## Crystals of four elements: volume per atom and effective electron mass

Below you will find 16 crystals of four elements, together with their volume per atom and effective electron mass. These numbers were calculated using GPAW 26.7.0 and PBE.

| crystal | volume per atom (Å³) | electron mass (mₑ) |
|---|---|---|
| CsSrICl2 (P4mm) | 43.626 | 0.393 |
| Cs2Li2Br3Cl (P4mm) | 33.520 | 0.382 |
| AlAuAsI (R3m) | 28.614 | 0.115 |
| RbCa4AsO3 (P-6m2) | 25.084 | 0.368 |
| CsSnPbF5 (Fmmm) | 22.082 | 0.659 |
| ScAl3Ga4S12 (R3) | 18.689 | 0.198 |
| ZnCdSn4O6 (Cm) | 17.904 | 0.785 |
| CsAsH2O4 (P2_1) | 17.138 | 0.574 |
| BaSrZr2O6 (P4/mmm) | 14.757 | 0.506 |
| CaMgZnO3 (P3m1) | 14.071 | 0.299 |
| TiSnPb2O6 (P4/mmm) | 13.216 | 0.300 |
| Na6BiSbO8 (P2) | 13.163 | 0.430 |
| YScInN3 (Imm2) | 13.054 | 0.406 |
| LuInSi2O7 (C2) | 12.710 | 0.449 |
| YScP2O8 (I-4m2) | 11.579 | 3.430 |
| Zn2SiGeN4 (Pc) | 11.171 | 0.241 |

Knowing the effective electron mass of a crystal in this table tells us little about its volume per atom. The volume per atom ranges from 11.171 Å³ for Zn2SiGeN4 up to 43.626 Å³ for CsSrICl2. Splitting the table in two is useful here: the 4 crystals that contain caesium average 29.091 Å³ in volume per atom, and the others average 16.168 Å³.